Crystals of space group Pmmm that contain oxygen, minimum direct gap and lattice parameter c

Below are 11 crystals of space group Pmmm that contain oxygen with their minimum direct gap and lattice parameter c. All values were calculated in the unnamed plane-wave code at the PBE level.

```
crystal     minimum direct gap (eV)   c (Å)
GeSnO4                          0.5  6.6398
SrHfSnPbO6                      3.3  5.8380
SiSn3O8                         0.8  6.7035
SiGe2SnO8                       1.3  6.4224
SiGeO4                          2.6  6.1868
ZrHfGe2O8                       1.0  6.7164
SrCaHfSnO6                      3.4  5.8032
ZrHfSi2O8                       1.8  6.6458
HfSiGe2O8                       1.4  6.4709
BaSrZrHfO6                      3.5  5.9262
ZrHfSn2O8                       1.8  6.8953
```

On the whole, crystals with a larger minimum direct gap have a smaller lattice parameter c, though not without exception. ZrHfSn2O8 goes against this: its minimum direct gap is larger than that of GeSnO4 (1.8 eV against 0.5 eV), yet its lattice parameter c of 6.8953 Å is larger than the 6.6398 Å of GeSnO4. Averaged over the 3 crystals that contain strontium, the minimum direct gap is 3.4 eV. The remaining crystals average 1.4 eV.